**Films with (0001) faces: band gap, ionisation energy and electron affinity from calculations**

Let's start with the table. It holds the band gap, ionisation energy and electron affinity of 10 films with (0001) faces, all computed with HSEsol in VASP. We took the structures as relaxed with PBEsol and did not relax them again.

```
crystal           crystal structure                     film  band gap (eV)  ionisation energy (eV)  electron affinity (eV)
Gd2O3(0001)                       –   12 Å, O at the surface          5.168                   7.077                    1.91
Lu2O3(0001)                   P-3m1                   11.4 Å          5.284                   7.727                    2.44
Ge(0001)                   P6_3/mmc         13.1 Å, H-capped          0.870                   4.741                    3.87
SiO2(0001)                   P3_221                    9.1 Å          5.308                   9.659                    4.35
Ge15Sb2N18(0001)                  –   8 Å, Sb at the surface          1.327                   5.716                    4.39
Ge3N4(0001)                       –    8 Å, N at the surface          1.936                   6.816                    4.88
Te(0001)                     P3_121                   11.9 Å          0.443                   5.499                    5.06
SnO2(0001)                   P3_221                   10.4 Å          3.319                   8.628                    5.31
Gd2SeO2(0001)                     –  12 Å, Se at the surface          1.702                   7.035                    5.33
Sn3N4(0001)                  P6_3/m                    8.6 Å          0.972                   6.520                    5.55
```

As a rough pattern, crystals with a higher ionisation energy also tend to have a larger band gap, though not every pair follows it. One pair that breaks the pattern is Te(0001) and Ge(0001). The ionisation energy of Te(0001) is 5.499 eV and that of Ge(0001) is 4.741 eV, yet the band gap of Te(0001), 0.443 eV, is smaller than the 0.870 eV of Ge(0001). Take Gd2O3(0001) and Gd2SeO2(0001), with ionisation energy values of 7.077 eV and 7.035 eV. Those are nearly the same, but the band gap comes out as 5.168 eV for Gd2O3(0001) and 1.702 eV for Gd2SeO2(0001). If we split the table, the 5 crystals that contain oxygen average 4.156 eV in band gap, and the others average 1.110 eV. The band gap spans from 0.443 eV for Te(0001) up to 5.308 eV for SiO2(0001).